Here is what I got for 6 crystals that contain yttrium. The table lists their density of states near the Fermi level, formation energy, density and mean nearest-neighbour distance, all calculated with TM in VASP 6.6.1.

| crystal | structure | DOS within 0.2 eV of the Fermi level (states/eV per atom) | formation energy (eV/atom) | density (g/cm³) | mean nearest-neighbour distance (Å) |
|---|---|---|---|---|---|
| Y3MgN | Pm-3m | 1.14 | -0.79 | 4.4 | 2.6304 |
| Y3ZnN | Pm-3m | 0.89 | -0.85 | 5.4 | 2.5705 |
| Y3CuN | Pm-3m | 1.34 | -0.65 | 5.4 | 2.5543 |
| Y3CdN | Pm-3m | 0.87 | -0.93 | 5.9 | 2.6010 |
| YCuO3 | cubic perovskite | 0.21 | -1.98 | 6.3 | 2.0359 |
| YTaN2 | P6_3/mmc | 0.04 | -1.56 | 10.3 | 2.2664 |

As a rough trend, the entries with a larger mean nearest-neighbour distance have a lower density. It doesn't hold for every pair. For Y3CdN I get a mean nearest-neighbour distance of 2.6010 Å and a density of 5.9 g/cm³, for Y3CuN a mean nearest-neighbour distance of 2.5543 Å and a density of 5.4 g/cm³, so Y3CdN has the larger mean nearest-neighbour distance but its density is higher. I get the largest mean nearest-neighbour distance for Y3MgN, 2.6304 Å, and the smallest mean nearest-neighbour distance for YCuO3, 2.0359 Å.